## Density, volume per atom and density of states near the Fermi level of crystals that contain carbon

The table lists density, volume per atom and density of states near the Fermi level for 8 crystals that contain carbon, calculated with LDA in the unnamed plane-wave code.

```
crystal          density (g/cm³)  volume per atom (Å³)  DOS within 0.2 eV of the Fermi level (states/eV per atom)
SiC (R3m)                   3.20                10.391                                                        0.1
Ti5Al2C3 (R-3m)             4.34                12.592                                                        0.3
Si5Ge2C3 (Imm2)             3.77                14.188                                                        0.2
Ti4Ge3C (P-43m)             4.47                19.553                                                        0.8
LuRu3C (Pm-3m)             12.23                13.307                                                        0.7
Hf2CS2 (I4/mmm)             7.42                19.395                                                        0.1
HfC (rock salt)            13.24                11.950                                                        0.1
Ti3TaC4 (P-43m)             6.05                12.778                                                        0.4
```

No consistent trend links density and volume per atom in these data. To obtain the density in g/cm³, divide the mean atomic mass in u by the volume per atom in Å³ and multiply by 1.6605. No crystal in the table exceeds HfC in density (13.24 g/cm³), and none falls below SiC (3.20 g/cm³).